For 10 crystals that contain hafnium, the table lists band gaps. These are calculated values, obtained with r2SCANh in the unnamed code. The structures had already been relaxed with PBEsol before any of these calculations. Unlike the other values, the mean atomic mass does not depend on the calculations, only on the formula.

| crystal | structure | band gap (eV) | mean atomic mass (u) |
|---|---|---|---|
| Hf2Pb3S7 | I4/mmm | 1.431 | 100.2 |
| ZrHfGe2O6 | Pmm2 | 2.264 | 51.1 |
| HfSiO4 | Cmmm | 3.345 | 45.1 |
| HfSiGe2O8 | Pm | 3.435 | 40.0 |
| HfTiO4 | P2_1/c | 3.457 | 48.4 |
| HfTiPb2O6 | Pmm2 | 3.458 | 73.7 |
| HfCdO3 | R3c | 3.964 | 67.8 |
| Ba2HfTiO6 | Amm2 | 4.105 | 59.7 |
| HfO2 | P4_2/mnm | 5.500 | 70.2 |
| BaCaHf2O6 | I-42m | 5.603 | 63.0 |

Comparing mean atomic mass with band gap across these crystals, I find no recognisable pattern. The band gap is largest for BaCaHf2O6, at 5.603 eV, and smallest for Hf2Pb3S7, at 1.431 eV. Although HfTiO4 and HfTiPb2O6 share nearly the same band gap, 3.457 eV against 3.458 eV, the mean atomic mass of HfTiO4 is 48.4 u and that of HfTiPb2O6 is 73.7 u, a clear difference.